## Table of work function and density of states near the Fermi level for films that contain tungsten

Below are the work function and density of states near the Fermi level of 12 films that contain tungsten. They were calculated with PBE. The program was GPAW 26.7.0.

| crystal | crystal structure | film | work function (eV) | DOS within 0.2 eV of the Fermi level (states/eV per atom) |
|---|---|---|---|---|
| WMoSi4(110) | C2/m | 11.9 Å | 4.99 | 0.45 |
| WP(100) | Pnma | 8.6 Å | 4.94 | 0.56 |
| TiW5(010) | Cmmm | 20.2 Å | 4.86 | 0.59 |
| NbW2Si6(110) | C2/m | 8.6 Å | 4.72 | 0.44 |
| WMo2N3(11-20) | – | 9 Å, W at the surface | 4.66 | 0.65 |
| WSiGe(010) | Fmm2 | 20.9 Å | 4.36 | 0.45 |
| TiWSi4(110) | F222 | 6.1 Å | 4.29 | 0.63 |
| Ti2Cu3W(11-20) | – | 8 Å, W at the surface | 4.26 | 1.01 |
| TiW4(0001) | R-3m | 9.2 Å | 4.16 | 0.81 |
| TaNbWSi6(001) | – | 13 Å, Nb at the surface | 3.95 | 0.54 |
| TiTa2W3(100) | P2/m | 11.2 Å | 3.80 | 1.17 |
| Ta5WC6(010) | Cmmm | 13.4 Å | 3.78 | 0.39 |

No crystal in the table has a density of states near the Fermi level above that of TiTa2W3(100), which is 1.17 states/eV per atom. None has a density of states near the Fermi level below that of Ta5WC6(010), which is 0.39 states/eV per atom. The work function does not follow the density of states near the Fermi level in any clear way here. Consider the 5 crystals that contain titanium. Their density of states near the Fermi level has a mean of 0.84 states/eV per atom. The other crystals have a mean density of states near the Fermi level of 0.50 states/eV per atom.